The maximum atomic spin moment and maximum gap near the Fermi level of cobalt-doped crystals from calculations

Below, the table shows the maximum atomic spin moment and maximum gap near the Fermi level of 6 cobalt-doped crystals, as we calculate them with PBE in CP2K 2026.2. For the geometry, we rely on a prior relaxation with PBEsol.

```
crystal  crystal structure                      defect  max. spin moment of an atom (μB)  max. gap near the Fermi level (eV)
SiSn                  R-3m  Co-doped, cell of 28 atoms                               0.8                                0.27
RuP4                   P-1  Co-doped, cell of 30 atoms                               0.6                                0.31
KAgO                I4/mmm  Co-doped, cell of 36 atoms                               1.8                                0.78
AlGaO3                 R-3  Co-doped, cell of 40 atoms                               3.0                                1.48
LiBO2                I-42d  Co-doped, cell of 32 atoms                               2.9                                3.60
NaF              rock salt  Co-doped, cell of 32 atoms                               2.0                                4.70
```

Co-doped NaF has the largest maximum gap near the Fermi level in the table (4.70 eV), and Co-doped SiSn has the smallest maximum gap near the Fermi level (0.27 eV). Crystals with a larger maximum atomic spin moment tend to have a larger maximum gap near the Fermi level as well. Compared with Co-doped NaF, Co-doped AlGaO3 goes against the trend. It has a larger maximum atomic spin moment, 3.0 μB instead of 2.0 μB, and still its maximum gap near the Fermi level of 1.48 eV is smaller than the 4.70 eV of Co-doped NaF.